**Calculated density of states near the Fermi level and work function for films that contain cobalt**

The table below lists the density of states near the Fermi level and work function of 15 films that contain cobalt, all calculated with PBE in GPAW 26.7.0. These runs start from structures that PBEsol had already relaxed.

```
crystal,crystal structure,film,DOS within 0.2 eV of the Fermi level (states/eV per atom),work function (eV)
Be2GaCo4Ge(11-20),R-3m,5.8 Å,0.888,4.6
Al2GaCo2(11-20),P3m1,4.0 Å,1.077,4.3
AlCo(110),CsCl type,8.0 Å,0.705,4.9
SrCo2Ge2(101),I4/mmm,3.7 Å,1.041,4.6
Co3Ag2Pd(11-20),–,"8 Å, Pd at the surface",1.075,4.5
TaCo3(111),Cu3Au type,6.2 Å,1.629,5.0
Co3Pd2Pt(11-20),–,"8 Å, Pt at the surface",1.251,5.0
CoIrSi4(11-20),R-3m,5.8 Å,0.526,4.8
Fe2Co3Si4(111),–,"9 Å, Fe at the surface",0.366,4.0
Co2PtRe3B3(100),–,"8 Å, Pt at the surface",0.684,5.4
CoTe(10-10),NiAs type,10.0 Å,0.902,4.4
Co3W2Si10(110),–,"10 Å, W at the surface",0.491,4.8
Co2C(100),Pnnm,6.5 Å,1.379,4.7
FeCo2Ge(110),Heusler,8.0 Å,0.565,4.7
CoB(100),Pnma,7.6 Å,0.683,4.4
```

I don't see any clear relation between work function and density of states near the Fermi level in this table. Of all the crystals here, Fe2Co3Si4(111) has the lowest density of states near the Fermi level, 0.366 states/eV per atom, and TaCo3(111) the highest, 1.629 states/eV per atom. The 3 crystals that contain silicon have a mean density of states near the Fermi level of 0.461 states/eV per atom, the others one of 0.990 states/eV per atom.